# Point defects in crystals that contain silicon and their maximum gap near the Fermi level and change in volume per atom

This table holds the maximum gap near the Fermi level and change in volume per atom of 7 point defects in crystals that contain silicon. The numbers come from PBEsol calculations run in VASP.

| crystal | crystal structure | defect | max. gap near the Fermi level (eV) | change in volume (%) |
|---|---|---|---|---|
| MgSiO3 | C2/c | 8.33% N | 2.82 | 1.4 |
| Si2CN4 | Aea2 | Ge-doped, cell of 28 atoms | 2.66 | -2.4 |
| ZrTiSi2O8 | Pm | 6.25% N | 2.61 | 3.2 |
| SiC | zinc blende | Sb-doped, cell of 32 atoms | 1.26 | 2.6 |
| TiSiC2 | R3m | 12.5% P | 0.88 | 7.2 |
| SiGe4SnN8 | Pm | 12.5% S | 0.85 | 10.9 |
| HfSiC2 | P3m1 | 16.7% P | 0.84 | 8.2 |

- The change in volume per atom is largest for SiGe4SnN8 with 12.5% S (10.9 %) and smallest for Ge-doped Si2CN4 (-2.4 %).
- Compare the change in volume per atom and maximum gap near the Fermi level columns. Mostly, where the change in volume per atom is larger, the maximum gap near the Fermi level is smaller.
- Not all crystals follow it. MgSiO3 with 8.33% N has a larger change in volume per atom than Ge-doped Si2CN4, 1.4 % versus -2.4 %. Its maximum gap near the Fermi level, however, is larger: 2.82 eV versus 2.66 eV.